The table lists Young's modulus, longitudinal speed of sound and minimum optical phonon frequency for 12 crystals of space group Cmmm that contain nickel, calculated with PET-OMat-S in UPET.

| crystal | Young's modulus (GPa) | longitudinal speed of sound (km/s) | min. optical phonon at Γ (cm⁻¹) |
|---|---|---|---|
| In3Ni2Ag | 91 | 4.0 | 61 |
| CoNiF4 | 107 | 5.9 | 73 |
| In3Ni2Pd | 114 | 4.4 | 64 |
| In3CoNi2 | 122 | 4.5 | 74 |
| NiCu9Pt2 | 151 | 4.6 | 62 |
| NiCu2Pt | 164 | 4.6 | 83 |
| Cr5Ni | 215 | 6.0 | 105 |
| MnFe2Ni9 | 238 | 5.9 | 106 |
| MnNi2Pt3Ru2 | 239 | 4.4 | 74 |
| CoNi2Pt | 249 | 5.1 | 99 |
| Al6Co2NiRu3 | 249 | 6.7 | 110 |
| Co2NiPt | 253 | 5.0 | 77 |

Of all entries, Al6Co2NiRu3 has the highest minimum optical phonon frequency (110 cm⁻¹) and In3Ni2Ag the lowest (61 cm⁻¹). As minimum optical phonon frequency rises, longitudinal speed of sound mostly rises too. Against this tendency, the minimum optical phonon frequency of NiCu2Pt exceeds that of CoNiF4 (83 cm⁻¹ against 73 cm⁻¹), while its longitudinal speed of sound is lower: 4.6 km/s against 5.9 km/s.